## Computed band gaps for crystals of space group P6_3mc

The following table gives calculated band gaps for 10 crystals of space group P6_3mc. The calculations used r2SCAN and were carried out in GPAW. Structural relaxation was done separately, with PBE+D3(BJ), ahead of the calculations reported here. The mean atomic mass follows from the formula, so it does not depend on the method used.

```
crystal,band gap (eV),mean atomic mass (u)
ZrSeS,0.000,67.4
CaI2,3.899,98.0
TaSeS,0.000,97.3
NbTeSe,0.000,99.8
PtS2,0.762,86.4
CdI2,2.603,122.1
PtTeS,0.000,118.2
ReTeSe,0.000,130.9
SnO2,2.190,50.2
WTeS,0.592,114.5
```

Although the mean atomic mass of CaI2 (98.0 u) almost matches that of TaSeS (97.3 u), the band gap does not: 3.899 eV against 0.000 eV. Comparing the mean atomic mass column with the band gap column, we find no clear pattern between the two. Averaged over the 4 crystals that contain selenium, the band gap is 0.000 eV, compared with 1.674 eV for the remaining crystals.